A look at distance to the site's neighbours and change in volume per atom in point defects in crystals that contain sulfur

The table below lists the distance to the site's neighbours and change in volume per atom of 8 point defects in crystals that contain sulfur, all calculated with PET-OMat-S in UPET.

| crystal | crystal structure | defect | mean distance to neighbours (Å) | change in volume (%) |
|---|---|---|---|---|
| Zn6Te3SeS2 | P31m | Ga-doped, cell of 36 atoms | 2.6438 | 1.00 |
| BaAl2Se2S2 | Cccm | 6.25% As | 2.4215 | -0.01 |
| MgS | wurtzite | 6.25% As | 2.5386 | 1.49 |
| SnS2 | Fd-3m | Li-doped, cell of 24 atoms | 2.6407 | 1.57 |
| Hg6TeSe2S3 | P3m1 | 8.33% P | 2.4854 | -0.11 |
| PaSO | half-Heusler | P-doped, cell of 24 atoms | 2.6207 | 0.08 |
| ThS2 | Pnma | Sb-doped, cell of 24 atoms | 3.2805 | 2.87 |
| Cd3Se2S | Cm | Cl-doped, cell of 36 atoms | 2.8769 | 1.41 |

Looking at change in volume per atom alone, Sb-doped ThS2 leads with 2.87 %, and Hg6TeSe2S3 with 8.33% P trails with -0.11 %. By and large, the larger the change in volume per atom, the larger the distance to the site's neighbours. Not every pair fits. With a change in volume per atom of 1.49 %, MgS with 6.25% As is ahead of Ga-doped Zn6Te3SeS2 at 1.00 %, but its distance to the site's neighbours of 2.5386 Å is smaller than the 2.6438 Å of Ga-doped Zn6Te3SeS2. Likewise, the change in volume per atom of Li-doped SnS2 is larger than that of Cl-doped Cd3Se2S, 1.57 % compared with 1.41 %, and still its distance to the site's neighbours is smaller: 2.6407 Å for Li-doped SnS2, 2.8769 Å for Cl-doped Cd3Se2S. Split the table in two. The 4 crystals that contain selenium average 0.57 % in change in volume per atom, the remainder 1.50 %.